Crystals of space group Fmm2: calculated density and volume per atom

Below we give the density and volume per atom for 16 crystals of space group Fmm2, as calculated with LDA in SIESTA 5.4.2. The mean atomic mass does not come from the calculations but follows directly from the formula.

| crystal | density (g/cm³) | mean atomic mass (u) | volume per atom (Å³) |
|---|---|---|---|
| ZrHfTa2Si2 | 11.520 | 115 | 16.5 |
| TaV7N8 | 7.874 | 41 | 8.6 |
| Pb2Se3S | 7.471 | 114 | 25.3 |
| ZnAu2GeSe2S2 | 7.010 | 94 | 22.3 |
| ZnCu2PbSe2S2 | 5.968 | 78 | 21.6 |
| ZnAg2GeSe2S2 | 5.358 | 72 | 22.3 |
| ZnCu2SnSe2S2 | 5.304 | 67 | 20.9 |
| ZnCu2GeSe2S2 | 5.143 | 61 | 19.7 |
| TiZnCu2Se2S2 | 4.887 | 58 | 19.6 |
| B2SbN3 | 4.693 | 31 | 10.9 |
| InB2P3 | 3.582 | 38 | 17.7 |
| Si3Sn | 3.459 | 51 | 24.4 |
| ScB2N3 | 3.186 | 18 | 9.4 |
| Si3C | 2.638 | 24 | 15.1 |
| AlB6PN6 | 2.423 | 15 | 10.1 |
| BP | 2.147 | 21 | 16.2 |

Of all entries, Pb2Se3S shows the largest volume per atom, at 25.3 Å³, while TaV7N8 shows the smallest volume per atom, at 8.6 Å³. The volume per atom and the mean atomic mass follow a common trend: where the volume per atom is larger, the mean atomic mass is usually higher too. One exception is Si3Sn: its volume per atom is larger than that of ZrHfTa2Si2 (24.4 Å³ against 16.5 Å³), yet its mean atomic mass is lower (51 u against 115 u). With almost equal volume per atom, 16.5 Å³ for ZrHfTa2Si2 and 16.2 Å³ for BP, the two crystals still differ clearly in mean atomic mass: 115 u against 21 u. For the 4 entries that contain nitrogen, the average volume per atom comes to 9.8 Å³, while the remaining entries average 20.1 Å³.

The results do not establish that every crystal here can be made, and some are known only from calculations.